We calculated the density, density of states near the Fermi level and Fermi velocity of 7 crystals that contain silicon with PBEsol, using Quantum ESPRESSO, and the results are collected in the table.

| crystal | structure | density (g/cm³) | DOS within 0.2 eV of the Fermi level (states/eV per atom) | mean Fermi velocity (×10⁵ m/s) |
|---|---|---|---|---|
| CoNi2Si | Heusler | 8.1 | 1.266 | 2.2 |
| V2SiC | R-3m | 5.3 | 0.958 | 2.9 |
| Ti2SiSn | P-6m2 | 5.9 | 0.813 | 4.0 |
| TiPdSi2 | P4/mmm | 6.3 | 0.467 | 4.4 |
| TiTaSi2 | Immm | 8.0 | 0.479 | 5.5 |
| CaSi2 | I4/mmm | 2.4 | 0.403 | 6.8 |
| TaSi | Cmmm | 11.3 | 0.406 | 8.4 |

Of all the crystals listed, TaSi has the highest density (11.3 g/cm³) and CaSi2 the lowest (2.4 g/cm³). We see no systematic link between the density and the density of states near the Fermi level among these crystals.